Table of formation energy and mean nearest-neighbour distance for crystals that contain tungsten

We ran PBEsol calculations in VASP 6.6.1 for 8 crystals that contain tungsten and report their formation energy and mean nearest-neighbour distance in the following table.

```
crystal            formation energy (eV/atom)  mean nearest-neighbour distance (Å)
HfFe2W (P4/mmm)                       -0.0800                               2.5952
NbVWSe8 (Cm)                          -0.1711                               2.3228
Ti2W2Si3Ge (Pmm2)                     -0.3330                               2.6024
HfW3Mo2N6 (P-3m1)                     -0.6729                               2.1767
ZrWN2 (P4/mmm)                        -0.9488                               2.2113
V5W2N7 (P-6m2)                        -1.1257                               2.0765
TiRuWMoO8 (Pm)                        -2.0817                               1.9296
Ba2FeWO6 (Fm-3m)                      -2.4928                               2.1381
```

The largest mean nearest-neighbour distance belongs to Ti2W2Si3Ge, at 2.6024 Å. The smallest belongs to TiRuWMoO8, at 1.9296 Å. In most cases, the crystal with the higher formation energy also has the larger mean nearest-neighbour distance. Against the tendency, the mean nearest-neighbour distance of HfFe2W is smaller than that of Ti2W2Si3Ge (2.5952 Å against 2.6024 Å), even though HfFe2W has the higher formation energy (-0.0800 eV/atom against -0.3330 eV/atom).